For 15 crystals that contain nickel we tabulate the degree of spin polarisation near the Fermi level and minimum optical phonon frequency. These are computed results, obtained with PBEsol using SIESTA.

```
crystal,degree of spin polarisation (%),min. optical phonon at Γ (cm⁻¹)
Cs2TlNiF6 (Fm-3m),82.2,68.64
CoNi3 (Cu3Au type),80.0,186.47
Ni3Pd (Cu3Au type),78.7,189.13
Ni3Au (Cu3Au type),78.1,113.66
CoNi3 (C2/m),73.5,135.99
CoNiPdPt (Pmmm),72.8,131.05
Fe2Ni (antifluorite),71.3,209.31
FeCoNiPd (Pmmm),63.0,133.02
CoNiSi (half-Heusler),62.6,251.54
NiAg (R-3m),53.5,113.51
FeCoNiPt (Pmmm),46.6,132.56
MnFeNiPd (Pmmm),46.1,136.34
NaNiTe2 (C2/c),26.6,48.73
InNi3 (Cu3Au type),14.6,162.70
MnNiPdPt (Pmmm),1.6,124.66
```

In this table there is no clear relation between the minimum optical phonon frequency and the degree of spin polarisation near the Fermi level. Of the crystals listed, CoNiSi has the highest minimum optical phonon frequency (251.54 cm⁻¹) and NaNiTe2 the lowest (48.73 cm⁻¹).